Crystals of two elements: calculated mean nearest-neighbour distance, density of states near the Fermi level and density

Listed below are 12 crystals of two elements with their mean nearest-neighbour distance, density of states near the Fermi level and density, all calculated with optB86b-vdW in VASP.

| crystal | mean nearest-neighbour distance (Å) | DOS within 0.2 eV of the Fermi level (states/eV per atom) | density (g/cm³) |
|---|---|---|---|
| Ge3C (P-4m2) | 2.19 | 0.122 | 5.410 |
| TcO2 (I4_1/amd) | 1.98 | 0.834 | 5.809 |
| NbGe (rock salt) | 2.63 | 0.776 | 7.571 |
| TcO2 (fluorite) | 2.09 | 1.296 | 7.625 |
| NbC (rock salt) | 2.24 | 0.370 | 7.793 |
| Al3Pt2 (P-3m1) | 2.52 | 0.175 | 9.714 |
| TaB2 (P6/mmm) | 2.00 | 0.334 | 12.201 |
| AlPt (P2_13) | 2.61 | 0.176 | 12.576 |
| OsMo3 (Pm-3n) | 2.56 | 1.047 | 12.931 |
| CaIr2 (cubic Laves) | 2.82 | 0.977 | 13.168 |
| YIr2 (cubic Laves) | 2.82 | 0.608 | 14.655 |
| PaIr3 (Cu3Au type) | 2.88 | 0.489 | 19.880 |

As a rule, though not always, the entries with a higher density also show a larger mean nearest-neighbour distance. Consider TaB2 and NbGe. Although the density of TaB2 is higher (12.201 g/cm³ against 7.571 g/cm³), its mean nearest-neighbour distance is smaller: 2.00 Å against 2.63 Å.